Listed below are the calculated outward shift of the neighbours and maximum shift of a host atom of 8 point defects in crystals that contain silver. The calculations were done with MACE-MPA-0 in MACE.

| crystal | crystal structure | defect | mean outward shift of neighbours (Å) | max. shift of a host atom (Å) |
|---|---|---|---|---|
| KAgMo2C2 | P-6m2 | Ag-on-C antisite, cell of 24 atoms | 0.391 | 0.39 |
| LiAg2Sn | Heusler | Sn-on-Ag antisite, cell of 32 atoms | 0.099 | 0.29 |
| VAlAg2O4 | P-3m1 | Ag vacancy, cell of 31 atoms | 0.061 | 0.11 |
| Ni4CuAgSn2 | R-3m | Cu vacancy, cell of 31 atoms | 0.022 | 0.04 |
| Ta2Cu3Ag | P3m1 | Ag-on-Ta antisite (next to 6 Cu and 6 Ta), cell of 24 atoms | -0.002 | 0.04 |
| Al4Ni2AgRu | P4/mmm | Ni vacancy (site 1 of 2), cell of 31 atoms | -0.011 | 0.06 |
| CuAg2Mo2 | I4mm | Cu vacancy, cell of 24 atoms | -0.025 | 0.06 |
| AgBiTeSe | R3m | Te vacancy, cell of 27 atoms | -0.622 | 1.49 |

The outward shift of the neighbours ranges from -0.622 Å for the Te vacancy in AgBiTeSe to 0.391 Å for the Ag-on-C antisite in KAgMo2C2. For these crystals, the outward shift of the neighbours and the maximum shift of a host atom appear to vary independently of each other.